For this part of the report we calculated the band gaps of 7 crystals of space group R-3m that contain rhodium using PBE in CP2K, and the results are collected in the table. Before these calculations, the crystal structures had been relaxed with PBEsol. The mean atomic mass in the table is not a calculated result, since it follows directly from the formula.

| crystal | mean atomic mass (u) | band gap (eV) |
|---|---|---|
| CoRh | 80.9 | 0.000 |
| RhAgO2 | 60.7 | 0.000 |
| KRhO2 | 43.5 | 1.355 |
| NaRhO2 | 39.5 | 1.262 |
| PtRh | 149.0 | 0.000 |
| LiRhO2 | 35.5 | 1.432 |
| CuRhO2 | 49.6 | 0.649 |

- The series LiRhO2 1.432 eV, NaRhO2 1.262 eV, KRhO2 1.355 eV swaps one element for the next one down its group, and the band gap goes up at some steps and down at others.
- When we compare the band gap with the mean atomic mass, we see that a larger band gap usually comes with a lower mean atomic mass.
- This does not hold for KRhO2 and NaRhO2, though: the band gap of KRhO2 is larger (1.355 eV compared with 1.262 eV), yet its mean atomic mass is higher than that of NaRhO2 (43.5 u compared with 39.5 u).